## Table of density and maximum atomic spin moment for crystals of space group P6_3/mmc

We calculated the density and maximum atomic spin moment of 7 crystals of space group P6_3/mmc with PBE. The runs were done in Quantum ESPRESSO. The table shows the results.

<table>
<tr><th>crystal</th><th>density (g/cm³)</th><th>max. spin moment of an atom (μB)</th></tr>
<tr><td>CrSi</td><td>3.821</td><td>1.85</td></tr>
<tr><td>KMnI3</td><td>3.990</td><td>4.39</td></tr>
<tr><td>YVO3</td><td>4.914</td><td>1.40</td></tr>
<tr><td>Zr2Fe3Ge</td><td>7.871</td><td>1.77</td></tr>
<tr><td>YTiO3</td><td>4.746</td><td>0.29</td></tr>
<tr><td>K3Mo2Cl9</td><td>2.666</td><td>1.29</td></tr>
<tr><td>MnZn3</td><td>7.440</td><td>3.25</td></tr>
</table>

In this table, the density does not follow the maximum atomic spin moment in any clear way.